Listed in the table are the band gap and effective electron mass of 6 crystals of space group P3m1, computed with PBEsol+SOC using the GPAW code. Keep in mind that a different method, PBEsol, was used to relax the crystal structures before these calculations were done. The mean atomic mass in the table is not a calculated result. It follows directly from the chemical formula.

| crystal | band gap (eV) | mean atomic mass (u) | electron mass (mₑ) |
|---|---|---|---|
| Al2InSb3 | 0.386 | 89.0 | 0.041 |
| Cd2SeS | 0.542 | 84.0 | 0.078 |
| InBN2 | 0.800 | 38.4 | 0.176 |
| Zn2SeS | 1.344 | 60.4 | 0.137 |
| Mg2SeS | 2.618 | 39.9 | 0.223 |
| GaBN2 | 3.380 | 27.1 | 0.382 |

At one end of the range is GaBN2, whose effective electron mass is largest in the table at 0.382 mₑ, and at the other end is Al2InSb3, whose effective electron mass is smallest, at 0.041 mₑ. The effective electron mass follows the band gap fairly well here. In most pairs of crystals, the one with the larger band gap also has the larger effective electron mass. One exception is worth pointing out: Zn2SeS has a larger band gap than InBN2 (1.344 eV against 0.800 eV), but its effective electron mass is smaller, 0.137 mₑ compared with 0.176 mₑ.